Scope: 6 nitrogen-doped crystals. Quantities: gap between filled and empty levels and maximum atomic spin moment. Method: PBE, run in VASP 6.6.1. The geometries used here come from an earlier relaxation with r2SCAN.

```
crystal	crystal structure	defect	gap between filled and empty levels (eV)	max. spin moment of an atom (μB)
Zn2CdO3	P6_3mc	N-doped, cell of 36 atoms	0.00	0.444
Al3GaO6	Cm	N-doped, cell of 40 atoms	0.64	0.459
GeO2	P4_2/mnm	N-doped, cell of 24 atoms	0.79	0.569
Li3AsO4	Pmn2_1	N-doped, cell of 32 atoms	0.68	0.547
RbCOF3	P2_1/c	N-doped, cell of 24 atoms	0.83	0.567
WMoO6	P4cc	N-doped, cell of 32 atoms	0.00	0.441
```

The maximum atomic spin moment ranges from 0.441 μB for N-doped WMoO6 to 0.569 μB for N-doped GeO2. The gap between filled and empty levels and the maximum atomic spin moment tend to rise together. Where the gap between filled and empty levels is larger, the maximum atomic spin moment is mostly larger. N-doped RbCOF3 departs from the tendency relative to N-doped GeO2: a larger gap between filled and empty levels (0.83 eV against 0.79 eV) with a smaller maximum atomic spin moment (0.567 μB against 0.569 μB).